# Comparing volume per atom and density of states near the Fermi level among crystals that contain germanium

The table summarizes PBE results from the unnamed code for the volume per atom and density of states near the Fermi level of 15 crystals that contain germanium.

```
crystal            volume per atom (Å³)  DOS within 0.2 eV of the Fermi level (states/eV per atom)
Co2CuGe2 (Pmma)                  12.968                                                       0.58
GeSn4C3 (P3m1)                   19.287                                                       0.24
Mn4SiGe3 (R3)                    13.045                                                       0.60
GeSn (Imm2)                      30.125                                                       0.13
Ti2SiGe (Pmmm)                   15.449                                                       0.61
PtGe (Pnma)                      16.873                                                       0.26
Cu2GeSe3 (Imm2)                  22.360                                                       0.17
Ge3Sn (R3m)                      27.003                                                       0.08
VAl2Ge (P4/mmm)                  15.109                                                       0.59
Co4SiGe (P-6m2)                  11.124                                                       1.01
Si3Ge2PbC2 (Pm)                  17.009                                                       0.30
Nb3Ge (Pm-3n)                    17.205                                                       1.43
Cu2GeSnO4 (P-3m1)                14.446                                                       0.34
HfTa2Nb2Ge5 (R3m)                18.569                                                       0.52
Si7Ge (R3)                       18.811                                                       0.09
```

The volume per atom and the density of states near the Fermi level tend to run counter to each other, with a larger volume per atom generally accompanied by a lower density of states near the Fermi level. Still, there are departures from the trend, such as Nb3Ge and Co2CuGe2. Here Nb3Ge has the larger volume per atom, at 17.205 Å³ against 12.968 Å³, while its density of states near the Fermi level is higher, at 1.43 states/eV per atom against 0.58 states/eV per atom. Although PtGe and Nb3Ge are almost identical in volume per atom (16.873 Å³ versus 17.205 Å³), they differ noticeably in density of states near the Fermi level (0.26 states/eV per atom versus 1.43 states/eV per atom). Splitting the table helps here: the 4 crystals that contain tin average 22.715 Å³ in volume per atom, the remaining ones 16.229 Å³. Among these crystals, GeSn has the largest volume per atom at 30.125 Å³, while Co4SiGe has the smallest at 11.124 Å³.